### Crystals that contain cadmium: band gaps

The entries in the table are the band gaps of 8 crystals that contain cadmium, computed with r2SCAN+D3(BJ) in GPAW. The atomic positions and cell shapes had already been relaxed with r2SCAN before the present calculations. The column with the mean atomic mass is taken from the formula of each crystal rather than computed.

```
crystal,structure,band gap (eV),mean atomic mass (u)
CdAg2HgAs2S6,P1,1.666,72.6
Ga3InCd2S8,C2,1.516,57.5
CdH2,rutile,1.093,38.1
HgCdTe2,Cm,0.398,142.1
In2CdSnAs3P,Cm,0.208,89.6
KCdI3,cubic perovskite,0.173,106.4
CdCu2GeSe4,I-42m,0.145,78.5
CdHg4Te5,Imm2,0.000,155.3
```

The band gap ranges from 0.000 eV for CdHg4Te5 to 1.666 eV for CdAg2HgAs2S6. If the crystals are compared in pairs, the one with the larger band gap mostly has the lower mean atomic mass. An exception is found in HgCdTe2 and CdCu2GeSe4, where the crystal with the larger band gap, HgCdTe2 (0.398 eV against 0.145 eV), has the higher mean atomic mass, 142.1 u against 78.5 u.